# Comparison of volume per atom and band gap across crystals of space group P4_12_12

The following values of volume per atom and band gap were computed for 6 crystals of space group P4_12_12. All calculations were performed with r2SCAN-L in VASP.

```
crystal	volume per atom (Å³)	band gap (eV)
GeS2	23.677	1.9
GeTe2	34.764	0.5
SiO2	13.869	6.0
CO2	7.606	6.8
GeSe2	27.894	1.2
GeO2	14.309	3.6
```

Of the crystals listed, GeTe2 has the largest volume per atom (34.764 Å³), while CO2 has the smallest volume per atom (7.606 Å³). When the crystals are sorted by volume per atom, they fall in exactly the reverse order to that obtained by sorting by band gap, without exception. Averaged over the 3 crystals that contain oxygen, the volume per atom comes to 11.928 Å³, against 28.778 Å³ for the crystals that do not.